Formation energy, volume per atom and density in crystals of space group Cm

Listed are 7 crystals of space group Cm with their formation energy, volume per atom and density, as calculated with PBEsol in VASP.

| crystal | formation energy (eV/atom) | volume per atom (Å³) | density (g/cm³) |
|---|---|---|---|
| GeSnPb5C5 | 1.236 | 19.79 | 9.0 |
| GaIn4BSb6 | 0.105 | 30.43 | 5.8 |
| AlGa3In2Sb3As3 | −0.160 | 27.33 | 5.3 |
| AlGa2In3As6 | −0.252 | 25.40 | 5.2 |
| Ba3CdSiGe4 | −0.453 | 26.72 | 5.8 |
| ScZr3Hf4Si4Ge4 | −0.875 | 17.51 | 8.5 |
| ZrHf5Al2N2 | −1.063 | 16.45 | 10.8 |

The volume per atom broadly runs against the density: crystals whose density is higher mostly have a smaller volume per atom. Although the density of GaIn4BSb6 is higher than that of AlGa2In3As6 (5.8 g/cm³ against 5.2 g/cm³), its volume per atom is larger (30.43 Å³ against 25.40 Å³). The greater density of GaIn4BSb6 compared with AlGa2In3As6 comes from its heavier atoms, with a mean atomic mass of 105.9 u against 80.0 u, which outweighs its larger volume per atom. The 3 crystals that contain indium have a mean volume per atom of 27.72 Å³, the others one of 20.12 Å³. The largest volume per atom, 30.43 Å³, belongs to GaIn4BSb6, the smallest, 16.45 Å³, to ZrHf5Al2N2.